**Crystals of space group Pmc2_1 that contain selenium with their calculated mean nearest-neighbour distance and lattice parameter b**

The mean nearest-neighbour distance and lattice parameter b of 7 crystals of space group Pmc2_1 that contain selenium are collected here. Each value is the result of a calculation with rVV10 in the unnamed code.

```
crystal,mean nearest-neighbour distance (Å),b (Å)
Pb2TeSe,3.0837,4.5457
Sn2TeSe,2.8688,4.7352
SnPbSeS,2.7411,4.4019
Sn2SeS,2.7211,4.5260
GePbSe2,2.6762,4.4706
Ge2TeSe,2.6685,4.5459
ZnSnSeS,2.4288,4.6080
```

The lattice parameter b is largest for Sn2TeSe, at 4.7352 Å, and smallest for SnPbSeS, at 4.4019 Å. Knowing the lattice parameter b of a crystal here says little about its mean nearest-neighbour distance. Taken as a group, the 3 crystals that contain lead have a mean lattice parameter b of 4.4727 Å. The remaining crystals have a mean of 4.6038 Å. One element is exchanged down its group, and the lattice parameter b goes up at some steps and not at others: Ge2TeSe 4.5459 Å, Sn2TeSe 4.7352 Å, Pb2TeSe 4.5457 Å.